The table below lists the minimum direct gap, ionisation energy and electron affinity of 10 films that contain gallium, all calculated with HSE06@PBE in GPAW. Prior to the calculations reported here, each structure was relaxed with PBEsol.

```
crystal,crystal structure,film,minimum direct gap (eV),ionisation energy (eV),electron affinity (eV)
GaP(11-20),wurtzite,11.5 Å,2.43,5.81,3.64
GaAlSb2(11-20),P3m1,4.3 Å,1.96,5.52,3.56
Ga2O3(10-11),R-3c,6.2 Å,4.45,9.15,4.70
AlGaInAs3(010),Cm,8.2 Å,1.91,5.45,3.71
AlGaInN3(010),Cm,9.7 Å,2.48,6.35,3.98
AlGaO3(100),C2/m,11.8 Å,5.11,8.52,3.44
Al2GaAs3(100),I-4m2,8.0 Å,2.28,5.63,3.89
GaAs(110),zinc blende,6.0 Å,1.54,5.34,4.57
NaLiGa2Te4(100),I-4,13.5 Å,2.27,5.79,3.52
AlGa4N5(10-10),–,"14 Å, Al at the surface",3.10,6.32,3.30
```

Looking at the minimum direct gap, the two ends of the range are AlGaO3(100) at 5.11 eV and GaAs(110) at 1.54 eV. There is a general tendency for the minimum direct gap to be larger where the ionisation energy is higher. Ga2O3(10-11) goes against this. Its ionisation energy is higher than that of AlGaO3(100) (9.15 eV against 8.52 eV), yet its minimum direct gap is smaller (4.45 eV against 5.11 eV). The 3 crystals that contain arsenic have a mean minimum direct gap of 1.91 eV, whereas the others have a mean of 3.11 eV.